Calculated band gaps for crystals that contain zinc

This table holds the band gaps of 18 crystals that contain zinc, calculated with PBEsol+U in VASP. Before these calculations I had relaxed all crystal structures with PBEsol. The mean atomic mass needs no calculation beyond the formula itself.

```
crystal            structure  mean atomic mass (u)  band gap (eV)
ScZnTl              P6_3/mmc                   105            0.0
Zn5Hg2TeS6               R3m                    75            0.0
ZnCdNi4O8              F-43m                    39            0.0
Zn2Cd2Te3S                Cm                    96            0.6
Zn2TeSe                 P3m1                    84            0.7
ZnIn2Se4                Ama2                    87            0.8
ZnIn2Se4                 I-4                    87            1.0
Zn2Be2Te3S                Cm                    70            1.4
CdZnS2                  P3m1                    60            1.5
ZnAl2Se4              spinel                    62            1.6
Zn2AlIn3O8              R-3m                    45            1.7
Zn3AlInO6                R3m                    39            1.8
Zn3SeS2                 Imm2                    57            2.1
MnZnS2                    Cm                    46            2.2
TiZnO3                  Imma                    32            2.5
ZnS              zinc blende                    49            2.6
ZnF2                  rutile                    34            4.3
KZnF3       cubic perovskite                    32            4.6
```

Sorting by mean atomic mass roughly reverses the order by band gap, since higher mean atomic masses tend to come with smaller band gaps. One pair that does not fit is ZnAl2Se4 (mean atomic mass 62 u, band gap 1.6 eV) and ZnCdNi4O8 (mean atomic mass 39 u, band gap 0.0 eV). The mean atomic mass of ZnAl2Se4 is higher, and still its band gap is larger. ZnS and Zn3AlInO6 also go against the trend: ZnS has the higher mean atomic mass (49 u against 39 u), yet its band gap is larger, 2.6 eV against 1.8 eV for Zn3AlInO6. Mean band gap: 0.7 eV for the 4 crystals that contain tellurium, 1.9 eV for the others.